# Calculated formation energy, lattice parameter a and density for crystals of space group P-6m2 that contain nitrogen

Below are formation energy, lattice parameter a and density for 11 crystals of space group P-6m2 that contain nitrogen. The values come from r2SCAN+rVV10 calculations run in VASP. No calculation went into the mean atomic mass. It is taken from the formula.

```
crystal    formation energy (eV/atom)  mean atomic mass (u)  a (Å)  density (g/cm³)
Al2B2SbN3                      2.0877                 29.92   3.70            3.519
Al2B2AsN3                      1.2472                 24.07   3.27            2.514
Al2B2PN3                       0.9447                 18.57   3.20            2.016
ZnGeN2                         0.5883                 41.51   3.23            5.421
B3AsN2                         0.3737                 22.56   2.89            3.048
In2IN                          0.0200                 92.64   3.67            5.492
B3PN2                         -0.1602                 15.24   2.79            2.219
Ga2BrN                        -0.2843                 58.34   3.28            4.601
CuAgSi4N6                     -0.6770                 30.65   2.93            4.758
BN                            -1.4520                 12.41   2.50            2.346
ZrVN2                         -1.4928                 42.55   2.97            6.907
```

As a rule, where the lattice parameter a is larger, the mean atomic mass is higher too. Al2B2SbN3 and ZrVN2 go against this. Al2B2SbN3 has the larger lattice parameter a (3.70 Å against 2.97 Å), yet its mean atomic mass is lower: 29.92 u against 42.55 u. Likewise, Al2B2AsN3 does not follow the rule when set against CuAgSi4N6. Its lattice parameter a is larger (3.27 Å against 2.93 Å), but its mean atomic mass is lower (24.07 u against 30.65 u).